**Results for crystals of the CsCl type: density of states near the Fermi level and Fermi velocity**

The table below lists the density of states near the Fermi level and Fermi velocity of 14 crystals of the CsCl type. All values were calculated with WC in Elk. The atomic positions and cell shapes were taken from earlier relaxations carried out with PBE.

```
crystal,DOS within 0.2 eV of the Fermi level (states/eV per atom),mean Fermi velocity (×10⁵ m/s)
GaCo,0.635,2.6
VFe,1.306,2.8
VRu,1.632,3.0
TiCo,1.006,3.2
ZrHf,1.835,3.8
TiPt,1.429,3.9
SrCd,0.748,5.5
PbTe,0.608,6.1
InTe,0.681,7.1
HgTe,0.787,7.5
SrTl,0.610,7.6
InAu,0.435,10.6
InAg,0.394,12.0
CuSn,0.403,12.1
```

The values of the density of states near the Fermi level span the interval between 0.394 states/eV per atom, found for InAg, and 1.835 states/eV per atom, found for ZrHf. A higher density of states near the Fermi level is, for the most part, accompanied by a lower Fermi velocity. A counterexample is provided by TiPt and GaCo. With a density of states near the Fermi level of 1.429 states/eV per atom, TiPt exceeds the 0.635 states/eV per atom of GaCo in this respect, yet its Fermi velocity is higher: 3.9 ×10⁵ m/s, as opposed to 2.6 ×10⁵ m/s for GaCo. A comparison of averages gives a mean density of states near the Fermi level of 0.503 states/eV per atom for the 3 crystals that contain indium, against 1.000 states/eV per atom for all other entries.